Listed here are 12 crystals of three elements with their band gap, formation energy and maximum zone-centre phonon frequency without LO shift. These are calculated values, obtained with PBEsol in VASP 6.6.1, not measurements.

| crystal | band gap (eV) | formation energy (eV/atom) | max. phonon at Γ, no LO shift (cm⁻¹) |
|---|---|---|---|
| Yb2Ti2O7 (Fd-3m) | 2.6 | -3.491 | 790.9 |
| NaTaO3 (R-3) | 4.6 | -2.700 | 780.5 |
| Zn3CdF8 (C2/m) | 3.0 | -2.251 | 494.4 |
| TaSbO5 (Pmma) | 0.2 | -2.100 | 960.2 |
| K5LiSe3 (P-62m) | 1.4 | -0.986 | 397.5 |
| Cs2HgTe (Heusler) | 1.7 | -0.750 | 73.7 |
| HfTiGe (P4/nmm) | 0.0 | -0.454 | 262.9 |
| Hg4Se3S (P3m1) | 0.0 | -0.182 | 246.2 |
| TaWGe4 (P4/mmm) | 0.0 | -0.154 | 255.3 |
| LiGePb (P6_3/mmc) | 0.0 | -0.055 | 295.7 |
| GaBSb2 (P-4m2) | 0.0 | 0.274 | 514.9 |
| GeSnC2 (P-4m2) | 1.2 | 0.616 | 682.8 |

As a rule, crystals with a larger band gap have a lower formation energy, though the tendency is not strict. One exception is GeSnC2. Its band gap is larger than that of HfTiGe (1.2 eV against 0.0 eV), yet its formation energy is higher (0.616 eV/atom against -0.454 eV/atom). For the 3 crystals that contain oxygen, the mean band gap comes to 2.5 eV. The remaining crystals give a mean of 0.8 eV. Band gaps calculated with PBEsol are usually smaller than measured ones.